The band gap and volume per atom of 10 crystals that contain bromine are listed below. They were computed with GPAW 26.7.0, using PBEsol.

| crystal | structure | band gap (eV) | volume per atom (Å³) |
|---|---|---|---|
| Cs2MgCdBr6 | P-6m2 | 3.17 | 32.860 |
| CsSn2AsBr2 | P-6m2 | 0.00 | 32.287 |
| Hg2PBr | R3m | 0.00 | 29.404 |
| CaPbPBr | Pmm2 | 0.00 | 36.962 |
| Rb2InAgBr6 | Fm-3m | 0.00 | 32.029 |
| CsGeI2Br | Pmm2 | 0.52 | 38.445 |
| Na6CdBr8 | Fm-3m | 3.34 | 27.543 |
| Cs3CdBr5 | I4/mcm | 3.11 | 39.365 |
| Cs2LiBiBr6 | P4/mmm | 0.64 | 35.896 |
| Cs3MnBr5 | I4/mcm | 2.59 | 38.355 |

CsGeI2Br and Cs3MnBr5 have nearly the same volume per atom, 38.445 Å³ and 38.355 Å³. Their band gap differs clearly, 0.52 eV against 2.59 eV. The band gap does not follow the volume per atom in any clear way in this table. The band gap averages 3.21 eV over the 3 crystals that contain cadmium. Over the rest it averages 0.54 eV.